### Computed change in volume per atom and substitution energy of point defects in crystals that contain sulfur

For 12 point defects in crystals that contain sulfur, the table reports change in volume per atom and substitution energy. All entries come from MACE-MPA-0 calculations run in MACE.

```
crystal     crystal structure                                                               defect  change in volume (%)  substitution energy (eV)
Zn2Cd2SeS3               P3m1                                            N-doped, cell of 32 atoms                -2.319                       3.0
ScS                 rock salt                                            N-doped, cell of 32 atoms                -1.794                       0.3
In2Ni3S2                 R-3m                                           Al-doped, cell of 28 atoms                -1.498                      -0.1
Nb4PC2S                 P-6m2  N-doped, +2.4% biaxial strain in the (0001) plane, cell of 32 atoms                -0.421                      -0.7
MgHg2Te2S                P3m1                                            V-doped, cell of 24 atoms                -0.134                       1.8
Zn5Se2S3                I-4m2                                           Ga-doped, cell of 50 atoms                -0.117                       0.6
PtS                  P4_2/mmc   P-doped, +1.5% biaxial strain in the (001) plane, cell of 32 atoms                 0.201                       0.2
CsLaS2                   R-3m                                           Cl-doped, cell of 28 atoms                 0.244                      -0.6
SnSeS                      C2                                           Sb-doped, cell of 24 atoms                 1.094                       1.3
GeSnSeS3                 C2/m                                           As-doped, cell of 24 atoms                 1.150                       1.3
Zn4SeS3                   R3m                                           Hg-doped, cell of 32 atoms                 1.902                       1.5
MgZnCd2S4                P3m1                                           Sb-doped, cell of 32 atoms                 2.317                       2.2
```

Values of substitution energy range from -0.7 eV for N-doped Nb4PC2S up to 3.0 eV for N-doped Zn2Cd2SeS3. Sorted by change in volume per atom, the crystals fall in no recognizable order of substitution energy. Of the entries, 4 contain zinc. Their mean substitution energy is 1.8 eV, against 0.4 eV for the remainder. All defects are neutral. Their energies refer to atoms exchanged with the pure elements.